What follows is a table of 19 point defects in crystals that contain selenium together with their substitution energy, distance to the site's neighbours and change in volume per atom, each value calculated with PBE+D3(BJ) in the unnamed plane-wave code.

<table>
<tr><th>crystal</th><th>crystal structure</th><th>defect</th><th>substitution energy (eV)</th><th>mean distance to neighbours (Å)</th><th>change in volume (%)</th></tr>
<tr><td>Zr2Sn2Se5S3</td><td>Cm</td><td>Br-doped, cell of 24 atoms</td><td>−0.5</td><td>2.8824</td><td>0.979</td></tr>
<tr><td>GaIn3TeSe3</td><td>P3m1</td><td>Br-doped, cell of 32 atoms</td><td>−0.3</td><td>2.8219</td><td>−0.623</td></tr>
<tr><td>NbWSe4</td><td>P-6m2</td><td>V-doped, cell of 24 atoms</td><td>−0.2</td><td>2.4995</td><td>−0.472</td></tr>
<tr><td>BiSb3Te5Se</td><td>R3m</td><td>Cl-doped, cell of 40 atoms</td><td>−0.2</td><td>2.9425</td><td>0.627</td></tr>
<tr><td>PtSe2</td><td>CdI2 type</td><td>Te-doped, cell of 27 atoms</td><td>0.1</td><td>2.6345</td><td>1.511</td></tr>
<tr><td>TaMoSe4</td><td>P-6m2</td><td>Cl-doped, cell of 24 atoms</td><td>0.3</td><td>2.4807</td><td>−1.344</td></tr>
<tr><td>PtSnSe3S</td><td>P3m1</td><td>As-doped, cell of 24 atoms</td><td>0.4</td><td>2.5079</td><td>−1.817</td></tr>
<tr><td>ZrTiSe2S2</td><td>P3m1</td><td>I-doped, cell of 36 atoms</td><td>0.5</td><td>2.9529</td><td>2.485</td></tr>
<tr><td>WMo3Se3S5</td><td>Pm</td><td>Cl-doped, cell of 24 atoms</td><td>0.8</td><td>2.5263</td><td>−0.508</td></tr>
<tr><td>Zr2Hf3Se10</td><td>P-3m1</td><td>Te-doped, cell of 45 atoms</td><td>0.8</td><td>2.8697</td><td>0.751</td></tr>
<tr><td>GaSe</td><td>R3m</td><td>P-doped, +2% biaxial strain in the (0001) plane, cell of 28 atoms</td><td>1.3</td><td>2.3516</td><td>−2.028</td></tr>
<tr><td>W2SeS3</td><td>P-3m1</td><td>Br-doped, cell of 36 atoms</td><td>1.4</td><td>2.6410</td><td>0.064</td></tr>
<tr><td>ZrHfTe2Se2</td><td>P3m1</td><td>As-doped, cell of 24 atoms</td><td>1.5</td><td>2.6232</td><td>−0.910</td></tr>
<tr><td>SiSe2</td><td>Ibam</td><td>P-doped, cell of 36 atoms</td><td>1.6</td><td>2.2372</td><td>−0.859</td></tr>
<tr><td>Al8Se7S</td><td>Cm</td><td>Si-doped, cell of 32 atoms</td><td>1.7</td><td>2.4160</td><td>−1.231</td></tr>
<tr><td>SnSeS</td><td>P2/m</td><td>P-doped, cell of 24 atoms</td><td>1.8</td><td>2.6055</td><td>−3.546</td></tr>
<tr><td>Mo2Te3Se</td><td>P3m1</td><td>Bi-doped, cell of 24 atoms</td><td>1.8</td><td>2.8103</td><td>1.210</td></tr>
<tr><td>Sn4Se3S5</td><td>Cm</td><td>P-doped, cell of 24 atoms</td><td>2.1</td><td>2.6234</td><td>−1.421</td></tr>
<tr><td>WSeS</td><td>C2/m</td><td>Bi-doped, cell of 24 atoms</td><td>2.4</td><td>2.8740</td><td>2.703</td></tr>
</table>

Among all entries, I-doped ZrTiSe2S2 shows the largest distance to the site's neighbours and P-doped SiSe2 the smallest distance to the site's neighbours, with values of 2.9529 Å and 2.2372 Å respectively. For most pairs of crystals in the table, the one whose distance to the site's neighbours is larger also has the larger change in volume per atom. A counterexample appears with P-doped SnSeS and P-doped SiSe2: with 2.6055 Å against 2.2372 Å, P-doped SnSeS has the larger distance to the site's neighbours, and still its change in volume per atom is smaller, at −3.546 % compared with −0.859 %. A similar distance to the site's neighbours, 2.6345 Å for Te-doped PtSe2 and 2.6234 Å for P-doped Sn4Se3S5, does not lead to a similar change in volume per atom here: the values are 1.511 % and −1.421 %. The 4 crystals that contain zirconium have a mean distance to the site's neighbours of 2.8321 Å, while the remaining crystals average 2.5982 Å.

The defect energies are for neutral defects, where atoms are exchanged with the pure elements.